The maximum gap near the Fermi level and defect formation energy in the following table are calculated values. They were obtained with PBE in VASP for 9 point defects in crystals that contain boron.

```
crystal      crystal structure                                                                     defect  max. gap near the Fermi level (eV)  defect formation energy (eV)
BPO4                       I-4                                                P vacancy, cell of 29 atoms                                4.51                        11.909
BN                 zinc blende                                           N interstitial, cell of 33 atoms                                1.89                        11.403
AlBPN                     P3m1  B-on-P antisite, −1% biaxial strain in the (0001) plane, cell of 36 atoms                                0.76                         2.664
GaIn2B3P3N3               P31m                                           B interstitial, cell of 37 atoms                                0.24                         3.113
B6As                      R-3m                                               As vacancy, cell of 27 atoms                                0.77                         5.531
Ga3BAs4                  P-43m                                         As-on-B antisite, cell of 32 atoms                                0.61                         0.325
B3BiO6                      C2                                  O vacancy (site 2 of 3), cell of 29 atoms                                2.84                         4.683
GaBAs2                     R3m                                        As-on-Ga antisite, cell of 28 atoms                                0.20                         1.838
In5BN6                      Cm                                          In interstitial, cell of 37 atoms                                0.21                         3.710
```

Of all crystals in the table, the P vacancy in BPO4 has the largest maximum gap near the Fermi level (4.51 eV), and the As-on-Ga antisite in GaBAs2 has the smallest maximum gap near the Fermi level (0.20 eV). Crystals with a larger maximum gap near the Fermi level tend to have a higher defect formation energy as well.

The B-on-P antisite in AlBPN and the In interstitial in In5BN6 go against this tendency. The maximum gap near the Fermi level is 0.76 eV for the B-on-P antisite in AlBPN and 0.21 eV for the In interstitial in In5BN6, so it is larger for the B-on-P antisite in AlBPN, but the defect formation energy of the B-on-P antisite in AlBPN is lower: 2.664 eV compared with 3.710 eV. On average, the maximum gap near the Fermi level is 0.35 eV for the 3 crystals that contain gallium. For the remaining crystals it is 1.83 eV.